Computed density, mean nearest-neighbour distance and formation energy of crystals that contain arsenic

For this part of the report, 7 crystals that contain arsenic were calculated with PBE+D3 in CP2K 2026.2, and their density, mean nearest-neighbour distance and formation energy are given in the table. The mean atomic mass was not calculated in the runs. It was worked out from the chemical formula.

| crystal | density (g/cm³) | mean nearest-neighbour distance (Å) | formation energy (eV/atom) | mean atomic mass (u) |
|---|---|---|---|---|
| Al2SbAs2P (Cm) | 3.9 | 2.45 | -0.20 | 59.42 |
| Cu3AsP2Cl2 (Fmm2) | 4.1 | 2.29 | -0.11 | 49.80 |
| AlIn3As3P (P3m1) | 4.8 | 2.55 | -0.30 | 78.40 |
| GaIn3As2P2 (P-4m2) | 5.0 | 2.55 | -0.28 | 78.25 |
| Ga4In2As5N (Cm) | 5.4 | 2.35 | -0.19 | 74.76 |
| Ga4In2AsN5 (Cm) | 6.1 | 2.05 | -0.19 | 54.46 |
| InAs (Cmcm) | 6.5 | 2.72 | -0.09 | 94.87 |

The mean nearest-neighbour distance ranged from 2.05 Å for Ga4In2AsN5 to 2.72 Å for InAs. Crystals with a larger mean nearest-neighbour distance tended to have a higher mean atomic mass as well. Al2SbAs2P and Ga4In2As5N went against this. With 2.45 Å, Al2SbAs2P had a larger mean nearest-neighbour distance than Ga4In2As5N, which had 2.35 Å. Even so, the mean atomic mass of Al2SbAs2P, 59.42 u, was lower than that of Ga4In2As5N, 74.76 u.